For 13 crystals of space group Pnma that contain tellurium I calculated the mean nearest-neighbour distance, density, formation energy and band gap with PBEsol, using VASP 6.6.1, and collected the results in the table below.

| crystal | mean nearest-neighbour distance (Å) | density (g/cm³) | formation energy (eV/atom) | band gap (eV) |
|---|---|---|---|---|
| CsTeCN | 1.89 | 3.968 | -0.1960 | 3.0 |
| CuBiTe2 | 2.64 | 7.540 | -0.0938 | 0.2 |
| LiAgTe | 2.74 | 6.340 | -0.4567 | 0.4 |
| AlInTe2 | 2.75 | 5.430 | -0.2692 | 0.0 |
| LiHgTe | 2.85 | 7.970 | -0.4492 | 0.0 |
| ZrTe | 2.86 | 7.644 | -0.9511 | 0.0 |
| CaHfTe3 | 2.90 | 6.765 | -1.0600 | 0.2 |
| LiInTe | 2.90 | 5.353 | -0.5586 | 0.5 |
| NaLiTe | 2.91 | 3.641 | -0.9893 | 2.3 |
| BiSbTe3 | 2.94 | 7.282 | -0.1244 | 0.3 |
| Ba2CdTe3 | 3.03 | 5.881 | -1.3277 | 1.4 |
| K2Te3 | 3.11 | 4.195 | -0.6820 | 0.6 |
| Cs2Te | 3.74 | 4.318 | -1.0267 | 1.8 |

Looking down the columns, crystals with a larger band gap usually show a lower density. Compare BiSbTe3 with AlInTe2. Although BiSbTe3 has the larger band gap, 0.3 eV against 0.0 eV, its density of 7.282 g/cm³ is higher than that of AlInTe2, 5.430 g/cm³. Of all the entries, NaLiTe has the lowest density (3.641 g/cm³), while LiHgTe has the highest (7.970 g/cm³).